A table of crystals that contain hafnium with their minimum optical phonon frequency and elastic constant C11

In this exercise we look at 12 crystals that contain hafnium. For each one, the minimum optical phonon frequency and elastic constant C11 were calculated with PBE, using CP2K.

```
crystal           structure  min. optical phonon at Γ (cm⁻¹)  C11 (GPa)
HfSiC2                P-4m2                           220.28      325.4
HfTiN2               P4/mmm                           203.45      488.4
Sc3HfN4               Pm-3m                           191.84      453.1
ZrHfN2               P4/mmm                           175.19      460.6
HfPtGe         half-Heusler                           166.71      211.1
HfSiC2                 P3m1                           164.28      280.5
HfNiPb         half-Heusler                           137.31      225.1
Hf2GeSn                 R3m                            92.05      114.1
HfZn2GeO6                R3                            65.74      342.7
HfSiO4                F-43m                            15.94      127.0
Ba2HfPbO6             Fm-3m                           -47.92      239.2
SrHfSe3    cubic perovskite                           -61.84      121.2
```

Reading down the minimum optical phonon frequency column, HfSiC2 (P-4m2) has the highest value at 220.28 cm⁻¹, and SrHfSe3 has the lowest at -61.84 cm⁻¹. In most rows, the minimum optical phonon frequency is higher when the elastic constant C11 is higher. This is a tendency rather than a strict rule. An exception appears with HfZn2GeO6 and HfPtGe. Although HfZn2GeO6 has the higher elastic constant C11 (342.7 GPa against 211.1 GPa), its minimum optical phonon frequency of 65.74 cm⁻¹ is lower than the 166.71 cm⁻¹ of HfPtGe. Among the crystals, 3 contain oxygen. Their minimum optical phonon frequency averages 11.25 cm⁻¹, and that of the other crystals averages 143.25 cm⁻¹. Look at the signs in the phonon table. Any negative entry is how an imaginary frequency is written, and an imaginary frequency tells us the structure is not stable in this form.